Bulk modulus, Young's modulus and mean nearest-neighbour distance of crystals that contain oxygen

This memo reports bulk modulus, Young's modulus and mean nearest-neighbour distance for 6 crystals that contain oxygen. All values come from WC calculations in SIESTA 5.4.2.

| crystal | structure | bulk modulus (GPa) | Young's modulus (GPa) | mean nearest-neighbour distance (Å) |
|---|---|---|---|---|
| Mg3SeO2 | P-3m1 | 106.8 | 129 | 2.303 |
| Mg3ZnO4 | Cmmm | 160.7 | 273 | 2.112 |
| HfO2 | P4_2/nmc | 207.2 | 178 | 2.066 |
| MgZnO2 | P3m1 | 130.7 | 99 | 1.978 |
| MgZnO2 | P-4m2 | 131.5 | 101 | 1.981 |
| ZnCdO2 | Pmc2_1 | 135.7 | 56 | 2.014 |

In general, where the mean nearest-neighbour distance is larger, the Young's modulus is higher too. One exception is Mg3SeO2 compared with Mg3ZnO4. Its mean nearest-neighbour distance is larger (2.303 Å against 2.112 Å), while its Young's modulus is lower (129 GPa against 273 GPa). At 2.303 Å, the mean nearest-neighbour distance of Mg3SeO2 is the largest in the set. MgZnO2 (P3m1) has the smallest, 1.978 Å.